## Calculated formation energy and density of crystals that contain selenium

Below are the formation energy and density of 10 crystals that contain selenium. All values come from r2SCAN+rVV10 calculations run in VASP. Whether each of these crystals can be made is not shown by such calculations. Some exist only on paper.

```
crystal     structure  formation energy (eV/atom)  density (g/cm³)
TiNbW2Se8        Pmm2                     -0.8067             7.34
CrCu2Se4        P-42m                     -0.2819             5.26
TiSe5            Cmcm                     -0.6482             5.03
TiSn2Se3S3         Cm                     -0.7645             4.81
Pb2TeSe        P4/mmm                     -0.5638             8.14
Ge5Sn3Se8          Cm                     -0.3040             5.61
WMoTeSe3        P-3m1                     -0.5226             8.13
PtSnSe4          P2/m                     -0.4593             7.31
ScGe2BiSe5        R3m                     -0.7096             5.76
Ge2TeSe        Pmn2_1                     -0.0952             5.58
```

Of all entries, Ge2TeSe has the highest formation energy (-0.0952 eV/atom) and TiNbW2Se8 the lowest (-0.8067 eV/atom). Sorting the crystals by formation energy reveals no clear pattern in the density. Splitting the table gives a mean formation energy of -0.7398 eV/atom for the 3 crystals that contain titanium and -0.4195 eV/atom for all others.